**Films with (100) faces with their computed ionisation energy, electron affinity and band gap**

This entry collects 10 films with (100) faces. For each one, the ionisation energy, electron affinity and band gap were calculated with HSE06@PBE, and the runs were done in GPAW 26.7.0. The geometries used here come from an earlier relaxation with r2SCAN, not with the method that produced the tabulated values.

```
crystal,crystal structure,film,ionisation energy (eV),electron affinity (eV),band gap (eV)
Mg2SeS(100),Pmmn,7.5 Å,5.8,3.3,2.5
AlGa2Sb2As(100),Imm2,8.6 Å,5.0,3.9,1.1
ZnSn2O3(100),C2/m,4.4 Å,5.2,3.6,1.6
ZrGeO4(100),Cmmm,13.1 Å,9.0,6.2,2.8
LiC(100),Immm,9.1 Å,6.9,2.2,4.7
NaNO2(100),Imm2,8.9 Å,6.7,2.5,4.2
SrHBr(100),P4/nmm,8.4 Å,6.1,1.3,4.8
Cs2PdI6(100),I4/mmm,8.9 Å,6.5,4.8,1.7
Zn3TeSeS(100),Imm2,6.1 Å,5.8,3.4,2.4
Zn2CdSeS2(100),I-4m2,9.9 Å,6.5,3.8,2.7
```

The largest band gap in the table belongs to SrHBr(100), at 4.8 eV. At the other end, AlGa2Sb2As(100) has the smallest band gap, at 1.1 eV. Crystals with a larger band gap tend to have a higher ionisation energy as well, though the trend has exceptions. The trend does not hold for SrHBr(100) compared with ZrGeO4(100). Although SrHBr(100) has the larger band gap, 4.8 eV against 2.8 eV, its ionisation energy of 6.1 eV is lower than the 9.0 eV of ZrGeO4(100).